This brief collects calculated values of minimum direct gap and ionisation energy for 17 films with (100) faces. All calculations were done with PBEsol in SIESTA 5.4.2. These calculations start from structures that had already been relaxed with r2SCAN.

```
crystal	crystal structure	film	minimum direct gap (eV)	ionisation energy (eV)
GeO2(100)	rutile	4.4 Å	2.69	8.5
CO2(100)	P4_12_12	6.0 Å	4.80	8.3
HfO2(100)	Pca2_1	5.2 Å	4.06	7.3
CaSO4(100)	Cmcm	3.5 Å	5.46	6.9
HfNbNO3(100)	P2_1	14.9 Å	2.49	6.8
Sc2O3(100)	C2/m	16.9 Å	3.72	6.5
Ca3H2I4(100)	I4/mmm	8.9 Å	3.48	6.1
Li2GePbS4(100)	I-42m	13.0 Å	2.00	6.1
YOF(100)	P4/nmm	3.8 Å	5.18	5.5
AlGa2N3(100)	Cmc2_1	4.7 Å	1.49	5.4
Cu2GeS3(100)	Imm2	9.4 Å	0.41	5.3
Mg5ZnO6(100)	C2/m	19.0 Å	3.67	4.9
ZrSeO(100)	P4/nmm	5.5 Å	0.85	4.9
Pb2SeS(100)	P4/nmm	6.4 Å	1.19	4.5
SiC(100)	Pmma	9.0 Å	0.30	4.4
Mg4ZnO5(100)	C2/m	17.2 Å	0.28	4.0
LaBC(100)	I4mm	8.0 Å	0.65	1.8
```

At 8.5 eV, the ionisation energy of GeO2(100) is the highest in the set. At the other end is LaBC(100), with 1.8 eV. In most cases, a crystal whose ionisation energy is higher also has a larger minimum direct gap. Compare GeO2(100) with YOF(100): the ionisation energy is 8.5 eV for GeO2(100) and 5.5 eV for YOF(100), so GeO2(100) has the higher ionisation energy. Its minimum direct gap, however, is smaller, 2.69 eV against 5.18 eV. The same kind of exception appears for Li2GePbS4(100) and Mg5ZnO6(100). Of the two, Li2GePbS4(100) has the higher ionisation energy, 6.1 eV against 4.9 eV, but its minimum direct gap is smaller: 2.00 eV against 3.67 eV for Mg5ZnO6(100).